## Table of surface energy, ionisation energy, band gap and mean nearest-neighbour distance for films with (010) faces

The table lists surface energy, ionisation energy, band gap and mean nearest-neighbour distance for 9 films with (010) faces. All values were calculated at the PBEsol level with GPAW 26.7.0.

| crystal | crystal structure | film | surface energy (J/m²) | ionisation energy (eV) | band gap (eV) | mean nearest-neighbour distance (Å) |
|---|---|---|---|---|---|---|
| CsPbI3(010) | Pnma | 4.8 Å | 0.1 | 6.012 | 3.122 | 3.132 |
| GeSnTeSe(010) | R3m | 4.2 Å | 0.3 | 4.711 | 0.780 | 2.657 |
| ZnCdHgTe3(010) | Imm2 | 4.5 Å | 0.2 | 5.181 | 1.608 | 2.655 |
| ZnInAgTe3(010) | Cm | 6.7 Å | 0.3 | 5.060 | 0.821 | 2.640 |
| ZnCd2Te2Se(010) | Imm2 | 8.8 Å | 0.3 | 5.222 | 1.161 | 2.612 |
| InBiS3(010) | P2_1/m | 7.7 Å | 0.4 | 5.656 | 1.744 | 2.500 |
| BeCd4Te3Se2(010) | Cm | 4.3 Å | 0.3 | 5.598 | 2.144 | 2.482 |
| ZnCd3Se3S(010) | Cm | 6.2 Å | 0.3 | 5.883 | 1.891 | 2.460 |
| HfTiO4(010) | P2_12_12 | 10.1 Å | 1.3 | 6.791 | 2.889 | 1.896 |

The band gap ranges from 0.780 eV for GeSnTeSe(010) to 3.122 eV for CsPbI3(010). Crystals with a larger band gap mostly have a higher ionisation energy as well. The tendency does not hold for CsPbI3(010) compared with HfTiO4(010). CsPbI3(010) has the larger band gap, 3.122 eV against 2.889 eV. Its ionisation energy of 6.012 eV is still lower than the 6.791 eV of HfTiO4(010). Averaged over the 5 crystals that contain tellurium, the band gap is 1.303 eV. For the rest it is 2.411 eV.